# Computed bulk modulus, minimum optical phonon frequency and density of crystals of space group Cm

The values in this table are bulk modulus, minimum optical phonon frequency and density for 12 crystals of space group Cm, calculated in UPET 0.3.1 at the PET-OMAD-S level.

```
crystal      bulk modulus (GPa)  min. optical phonon at Γ (cm⁻¹)  density (g/cm³)
TaReWP3                     233                            105.5           12.329
Sc2Al3Ga2N7                 216                            145.0            5.085
Si4SnC5                     193                            151.2            4.276
MgZrAl4N6                   170                            195.5            3.701
Si5SnC2                     112                             91.7            3.638
Zn2Al5Cu3                    95                             86.4            5.224
Cu2HgSnSeS3                  68                             39.6            5.977
Ge11Sn                       60                             40.3            5.345
Sn5Sb                        53                             33.9            7.313
Ga6Sb5P                      52                             38.9            5.439
Al2Ga3Sb4As                  52                             51.2            4.982
In5Bi2AsP2                   47                             28.1            6.180
```

Of all the entries, TaReWP3 comes out with the highest bulk modulus (233 GPa) and In5Bi2AsP2 with the lowest (47 GPa). If you compare bulk moduli and minimum optical phonon frequencies, the crystals with the higher bulk moduli mostly also have the higher minimum optical phonon frequencies. TaReWP3 and MgZrAl4N6 are a case where the trend breaks. Although TaReWP3 has the higher bulk modulus, at 233 GPa versus 170 GPa, its minimum optical phonon frequency is lower, at 105.5 cm⁻¹ versus 195.5 cm⁻¹.